Density of states near the Fermi level and work function of films that contain ruthenium

Listed below are 7 films that contain ruthenium together with their density of states near the Fermi level and work function. These values were obtained from calculations with PW91 performed in GPAW. The crystal structures had been relaxed beforehand with PBEsol.

```
crystal,crystal structure,film,DOS within 0.2 eV of the Fermi level (states/eV per atom),work function (eV)
TiRuO4(110),I4_1md,9.3 Å,0.575,6.5
RuPb2(100),rutile,10.1 Å,0.698,3.9
AgIrRu(0001),–,"13 Å, Ag at the surface",0.758,4.9
Al2RhRu(110),P4/mmm,4.2 Å,0.966,4.8
IrRu2(0001),CdI2 type,6.6 Å,1.031,5.1
FeIrRu(0001),–,"13 Å, Fe at the surface",1.215,4.6
CoIrRu(0001),–,"13 Å, Co at the surface",1.267,4.9
```

Of the crystals in the table, TiRuO4(110) had the largest work function, at 6.5 eV, and RuPb2(100) the smallest, at 3.9 eV. Ordering the crystals by density of states near the Fermi level did not bring their work function into any evident pattern.